Listed below are 8 crystals of space group P6_3mc that contain tellurium with their mean nearest-neighbour distance, density of states near the Fermi level and density, as obtained from rev-vdW-DF2 calculations in VASP. The mean atomic mass follows directly from the formula of each crystal and is not a result of the calculations.

```
crystal  mean atomic mass (u)  mean nearest-neighbour distance (Å)  DOS within 0.2 eV of the Fermi level (states/eV per atom)  density (g/cm³)
ReTeS                     115                               2.5115                                                      0.810             9.27
PtTeSe                    134                               2.6505                                                      0.558             9.61
MnTe2                     103                               2.6628                                                      0.720             6.79
NbTeSe                    100                               2.6729                                                      1.018             6.76
VTe2                      102                               2.6950                                                      0.661             6.74
TiTe2                     101                               2.7672                                                      0.521             6.21
SnTeSe                    108                               2.9533                                                      0.616             6.38
SnTe2                     125                               3.0297                                                      0.585             6.59
```

Of all entries, SnTe2 has the largest mean nearest-neighbour distance, 3.0297 Å, and ReTeS the smallest mean nearest-neighbour distance, 2.5115 Å. A larger mean nearest-neighbour distance mostly goes with a lower density in this set. Against the trend, SnTe2, although its mean nearest-neighbour distance (3.0297 Å) is larger than that of TiTe2 (2.7672 Å), has a density of 6.59 g/cm³, which is higher than the 6.21 g/cm³ of TiTe2. PtTeSe and MnTe2 have nearly the same mean nearest-neighbour distance (2.6505 Å and 2.6628 Å), but their density differs clearly: 9.61 g/cm³ and 6.79 g/cm³.